# Computed volume per atom, elastic constant C11 and elastic constant C33 for crystals of space group P4/mmm that contain ruthenium

I calculated the volume per atom, elastic constant C11 and elastic constant C33 of 10 crystals of space group P4/mmm that contain ruthenium with MACE-MPA-0, running MACE 0.3.16, and set out the values in the table below.

| crystal | volume per atom (Å³) | C11 (GPa) | C33 (GPa) |
|---|---|---|---|
| Co2NiRu | 11.768 | 341.6 | 334.40 |
| HfRu2PbO6 | 12.153 | 292.5 | 290.06 |
| TiAl2Ru3 | 13.923 | 386.3 | 401.54 |
| Ba2RuSnO6 | 14.152 | 230.0 | 229.03 |
| IrRu | 14.201 | 752.6 | 650.10 |
| Ti2CuRu | 14.435 | 226.4 | 160.22 |
| Nb2CoRu | 15.363 | 269.9 | 237.66 |
| TiTa3Ru2 | 16.429 | 277.5 | 242.75 |
| Hf2NiRu | 16.650 | 247.9 | 188.98 |
| BaRuSO2 | 16.901 | 162.0 | 100.57 |

There is a tendency, though not a strict one, for the volume per atom to decrease as the elastic constant C33 increases. A counterexample: IrRu (elastic constant C33 650.10 GPa, volume per atom 14.201 Å³) and HfRu2PbO6 (elastic constant C33 290.06 GPa, volume per atom 12.153 Å³). The elastic constant C33 of IrRu is higher, yet its volume per atom is larger.